Notes on point defects in crystals that contain sulfur: distance to the site's neighbours and substitution energy

Here are 11 point defects in crystals that contain sulfur. For each one we give the distance to the site's neighbours and substitution energy, calculated with LDA in SIESTA.

| crystal | crystal structure | defect | mean distance to neighbours (Å) | substitution energy (eV) |
|---|---|---|---|---|
| VW2MoS8 | Pmm2 | Sb-doped, cell of 24 atoms | 2.5516 | 5.86 |
| ZrMoS4 | P-6m2 | V-doped, cell of 24 atoms | 2.3572 | 1.05 |
| TaMoSe2S2 | P3m1 | As-doped, cell of 24 atoms | 2.5530 | 2.61 |
| HfNbS4 | P-3m1 | Ta-doped, cell of 24 atoms | 2.4560 | 0.02 |
| WMoTeS3 | P3m1 | N-doped, cell of 24 atoms | 2.0145 | 1.18 |
| Mg3SeS2 | P3m1 | Te-doped, cell of 24 atoms | 2.7001 | 1.64 |
| WMoSe2S2 | P-6m2 | Nb-doped, cell of 24 atoms | 2.4369 | -0.83 |
| CdS | wurtzite | P-doped, +0.75% biaxial strain in the (0001) plane, cell of 36 atoms | 2.4914 | 2.64 |
| Sb4Te5S | P1 | Cl-doped, cell of 30 atoms | 2.9114 | -0.63 |
| Cd2SeS | P3m1 | Cu-doped, −2.4% biaxial strain in the (0001) plane, cell of 36 atoms | 2.3522 | 1.58 |
| CdHgTeS | R3m | Ag-doped, cell of 28 atoms | 2.6311 | 1.16 |

The substitution energy spans a range from -0.83 eV for Nb-doped WMoSe2S2 to 5.86 eV for Sb-doped VW2MoS8. There is no clear link between the distance to the site's neighbours and the substitution energy here. Here is a pair with almost the same distance to the site's neighbours: Sb-doped VW2MoS8 at 2.5516 Å, As-doped TaMoSe2S2 at 2.5530 Å. The substitution energy tells them apart. It is 5.86 eV for Sb-doped VW2MoS8 and 2.61 eV for As-doped TaMoSe2S2. All defects here are neutral, and their energies refer to atoms exchanged with the pure elements.